## Calculated mean nearest-neighbour distance, work function and density of states near the Fermi level of films with (001) faces

The values below are calculated, not measured. They give the mean nearest-neighbour distance, work function and density of states near the Fermi level of 11 films with (001) faces, from LDA runs in CP2K.

| crystal | crystal structure | film | mean nearest-neighbour distance (Å) | work function (eV) | DOS within 0.2 eV of the Fermi level (states/eV per atom) |
|---|---|---|---|---|---|
| TiSi(001) | Pnma | 5.0 Å | 2.43 | 4.48 | 1.173 |
| TiCoSi(001) | Pnma | 10.2 Å | 2.32 | 3.83 | 1.031 |
| Ti2N(001) | rutile | 7.5 Å | 1.98 | 3.15 | 0.890 |
| AlMoSi(001) | – | 8 Å, Al at the surface | 2.56 | 3.39 | 0.733 |
| Mo2C(001) | Pbcn | 10.4 Å | 2.06 | 4.05 | 0.709 |
| In5As3N2(001) | – | 14 Å, N at the surface | 2.48 | 4.86 | 0.693 |
| Al4Ni3(001) | C2/m | 9.1 Å | 2.35 | 4.51 | 0.533 |
| Al(001) | – | 10 Å, Al at the surface | 2.82 | 4.42 | 0.485 |
| MoSi2(001) | – | 8 Å, Si at the surface | 2.50 | 4.64 | 0.467 |
| AlIn2As3(001) | – | 8 Å, In at the surface | 2.65 | 4.50 | 0.427 |
| ZrB12(001) | Fm-3m | 7.4 Å | 1.73 | 5.60 | 0.214 |

Of all crystals here, TiSi(001) has the highest density of states near the Fermi level. Its value is 1.173 states/eV per atom. The lowest density of states near the Fermi level belongs to ZrB12(001), with 0.214 states/eV per atom. In most cases, a crystal with a larger work function has a lower density of states near the Fermi level. This is a tendency, not a law. Compare TiSi(001) and AlMoSi(001): work function 4.48 eV and 3.39 eV, density of states near the Fermi level 1.173 states/eV per atom and 0.733 states/eV per atom. Here the crystal with the larger work function has the higher density of states near the Fermi level, against the trend. Compare In5As3N2(001) with AlIn2As3(001) as well. Their work functions are 4.86 eV and 4.50 eV, so the work function of In5As3N2(001) is larger. Their densities of states near the Fermi level are 0.693 states/eV per atom and 0.427 states/eV per atom. The density of states near the Fermi level of In5As3N2(001) is thus higher, which again goes against the trend. Group the crystals that contain titanium. There are 3 of them, with a mean density of states near the Fermi level of 1.031 states/eV per atom. The others average 0.533 states/eV per atom.